# Table of density, formation energy and volume per atom for crystals that contain germanium

VASP 6.6.1 calculations at the PBE level gave the density, formation energy and volume per atom of the 9 crystals that contain germanium listed here. The mean atomic mass is not a calculated result but follows from the formula.

```
crystal	mean atomic mass (u)	density (g/cm³)	formation energy (eV/atom)	volume per atom (Å³)
ScTaGe2O8 (I-4)	41.6	6.7	-2.3578	10.31
GeSnO4 (Cmmm)	42.6	6.3	-1.5822	11.16
GeSnO4 (Pmmm)	42.6	6.3	-1.5480	11.26
Hf4SiGeSn2O16 (P-4m2)	54.5	7.3	-2.6067	12.37
Ge5SeS4 (Immm)	57.0	4.6	-0.1975	20.60
Zr4GeC3 (P-43m)	59.2	5.2	-0.1202	18.94
Ni6Pt2Si7Ge (Pm)	63.2	7.9	-0.5110	13.23
Pd5PtSi2Ge (Amm2)	95.1	10.6	-0.6157	14.95
Ni3Pt5Si3Ge (Pm)	109.0	12.7	-0.5020	14.27
```

The formation energy is highest for Zr4GeC3 (−0.1202 eV/atom) and lowest for Hf4SiGeSn2O16 (−2.6067 eV/atom). As a rule, a higher formation energy goes with a larger volume per atom in this table. GeSnO4 (Cmmm) runs against this: its formation energy is higher than that of Hf4SiGeSn2O16 (−1.5822 eV/atom against −2.6067 eV/atom), but its volume per atom is smaller (11.16 Å³ against 12.37 Å³). Mean formation energy: −2.0237 eV/atom for the 4 crystals that contain oxygen, −0.3893 eV/atom for the rest.